**Table of maximum atomic spin moments for crystals that contain chromium**

15 crystals that contain chromium listed. Their maximum atomic spin moments were calculated with WC, run in FLEUR MaX-R8.1. Before these runs, all structures were relaxed with PBEsol. Not computed: mean atomic mass. It is fixed by the formula.

| crystal | max. spin moment of an atom (μB) | mean atomic mass (u) |
|---|---|---|
| CrCoGe (P6_3/mmc) | 1.52 | 61.2 |
| CrCo2Si (Heusler) | 1.93 | 49.5 |
| CrBe12 (I4/mmm) | 1.70 | 12.3 |
| NbCrN2 (Fd-3m) | 2.09 | 43.2 |
| NaCrSe2 (R-3m) | 2.86 | 58.2 |
| Cr3Ag2TeS6 (P-62m) | 0.67 | 57.6 |
| Li4Cr3NiO8 (R-3m) | 2.41 | 23.2 |
| CrO2 (fluorite) | 1.98 | 28.0 |
| CrAs2O6 (P-31m) | 2.39 | 33.1 |
| Zr2Ti2CrN5 (Immm) | 2.39 | 40.0 |
| CrAl2N3 (Pmmn) | 2.15 | 24.7 |
| CrRuAs2 (Pmc2_1) | 1.99 | 75.7 |
| Ti2CrN3 (Immm) | 1.94 | 31.6 |
| LiCrO2 (R-3m) | 2.60 | 22.7 |
| CrPdO2 (C2/m) | 2.34 | 47.6 |

Largest value of maximum atomic spin moment is for NaCrSe2 (2.86 μB). Smallest is for Cr3Ag2TeS6 (0.67 μB). Checked maximum atomic spin moment against mean atomic mass. No clear relation in this set. Close in maximum atomic spin moment, not in mean atomic mass. CrO2: 1.98 μB and 28.0 u. CrRuAs2: 1.99 μB and 75.7 u.